Crystals that contain indium: volume per atom, Fermi velocity and density of states near the Fermi level

This table holds calculated volume per atom, Fermi velocity and density of states near the Fermi level for 19 crystals that contain indium. The method is r2SCAN, the unnamed program. The formula alone fixes the mean atomic mass, so it is not a result of the calculations.

| crystal | structure | volume per atom (Å³) | mean atomic mass (u) | mean Fermi velocity (×10⁵ m/s) | DOS within 0.2 eV of the Fermi level (states/eV per atom) |
|---|---|---|---|---|---|
| AlInTe2 | R-3m | 28.70 | 99.25 | 7.27 | 0.161 |
| InAlSb2 | Amm2 | 27.14 | 96.33 | 7.50 | 0.419 |
| InSn | P4/mmm | 26.89 | 116.76 | 11.48 | 0.471 |
| InAlSb2 | R-3m | 25.88 | 96.33 | 7.79 | 0.565 |
| LuYIn2 | Heusler | 25.59 | 123.38 | 4.44 | 0.532 |
| InSe | rock salt | 25.16 | 96.90 | 8.46 | 0.483 |
| NaIn | Fd-3m | 24.59 | 68.91 | 7.11 | 0.156 |
| In2Au | CdI2 type | 23.53 | 142.20 | 11.55 | 0.364 |
| InAgSn | R3m | 23.44 | 113.80 | 10.62 | 0.424 |
| InAs | rock salt | 22.93 | 94.87 | 7.89 | 0.538 |
| In2Ir | antifluorite | 21.36 | 140.62 | 8.62 | 0.472 |
| InAu3 | Pmm2 | 18.71 | 176.43 | 12.34 | 0.265 |
| Al3In | I4/mmm | 18.45 | 48.94 | 14.85 | 0.422 |
| AlInAsN | Pmm2 | 18.24 | 57.68 | 6.64 | 0.219 |
| Ti3In | P4/mmm | 18.14 | 64.61 | 2.47 | 1.282 |
| InCuAu2 | P4/mmm | 16.99 | 143.08 | 12.49 | 0.271 |
| In2CuIr | P4/mmm | 16.79 | 121.35 | 4.60 | 0.508 |
| HfInCu2 | Heusler | 16.00 | 105.10 | 7.80 | 0.302 |
| InNi | CsCl type | 15.10 | 86.76 | 7.62 | 0.430 |

The Fermi velocity does not follow the density of states near the Fermi level in any clear way here. Of all entries, Ti3In has the highest density of states near the Fermi level (1.282 states/eV per atom) and NaIn the lowest (0.156 states/eV per atom).